### Gap between filled and empty levels, distance to the site's neighbours and change in volume per atom of sulfur-doped crystals that contain oxygen

For 8 sulfur-doped crystals that contain oxygen I have put together the gap between filled and empty levels, distance to the site's neighbours and change in volume per atom below. None of these numbers are measured. They come from r2SCAN calculations run in VASP 6.6.1.

```
crystal,crystal structure,defect,gap between filled and empty levels (eV),mean distance to neighbours (Å),change in volume (%)
Si3Bi2O9,P6_3/m,"S-doped, cell of 28 atoms",3.87,2.110,5.86
Rb2MoO4,C2/m,"S-doped, cell of 28 atoms",3.69,2.215,4.91
Y2Ti2O7,Fd-3m,"S-doped, cell of 44 atoms",3.41,2.501,5.42
YCuO2,R-3m,"S-doped, cell of 52 atoms",2.94,2.013,1.62
AlInO3,R32,"S-doped, cell of 40 atoms",2.68,2.277,3.53
Sr3SiO,Pnma,"S-doped, cell of 40 atoms",0.84,2.811,4.07
Na6BrClO2,Fm-3m,"S-doped, cell of 40 atoms",0.00,3.064,-0.22
Ba3SnO,Pm-3m,"S-doped, cell of 40 atoms",0.00,2.958,3.63
```

Of the crystals in the table, S-doped Si3Bi2O9 has the largest change in volume per atom (5.86 %) and S-doped Na6BrClO2 the smallest change in volume per atom (−0.22 %). There is a tendency for a larger change in volume per atom to go with a larger gap between filled and empty levels. It is a tendency, not a strict rule. An example that does not fit is S-doped Sr3SiO, whose change in volume per atom of 4.07 % is larger than the 1.62 % of S-doped YCuO2, while its gap between filled and empty levels, at 0.84 eV, is smaller than the 2.94 eV of S-doped YCuO2.